A look at formation energy and density in crystals of space group P6_3/mcm

For 9 crystals of space group P6_3/mcm, the formation energy and density shown below come from calculations with PBE, run in CP2K 2026.2. No calculation was needed for the mean atomic mass, which the formula determines.

| crystal | mean atomic mass (u) | formation energy (eV/atom) | density (g/cm³) |
|---|---|---|---|
| Rb2CO3 | 38 | -1.65 | 3.493 |
| Nb5P6 | 59 | -0.72 | 5.735 |
| Ti3V2Ge3 | 58 | -0.61 | 6.290 |
| Nb5C6 | 49 | -0.13 | 6.678 |
| Nb5N6 | 50 | -1.14 | 7.322 |
| Ti3W2Si3 | 74 | -0.58 | 8.102 |
| Zr3W2Si3 | 91 | -0.65 | 8.785 |
| Nb3W2Si3 | 91 | -0.43 | 9.684 |
| Hf3W2Si3 | 123 | -0.63 | 12.304 |

Hf3W2Si3 tops the list for density with 12.304 g/cm³, while Rb2CO3 comes last with 3.493 g/cm³. By and large, the higher the mean atomic mass, the higher the density. Not every pair fits. With a mean atomic mass of 59 u, Nb5P6 is ahead of Nb5C6 at 49 u, but its density of 5.735 g/cm³ is lower than the 6.678 g/cm³ of Nb5C6. Heavier atoms would normally mean higher density, but Nb5P6 is less dense than Nb5C6 because its atoms take up more room, 17.1 Å³ each against 12.1 Å³. Consider Ti3W2Si3 8.102 g/cm³, Zr3W2Si3 8.785 g/cm³, Hf3W2Si3 12.304 g/cm³. Each step replaces one element by the one below it in the periodic table, and each step raises the density.

With PBE, calculated volumes tend to be slightly too large, which makes the densities slightly too low.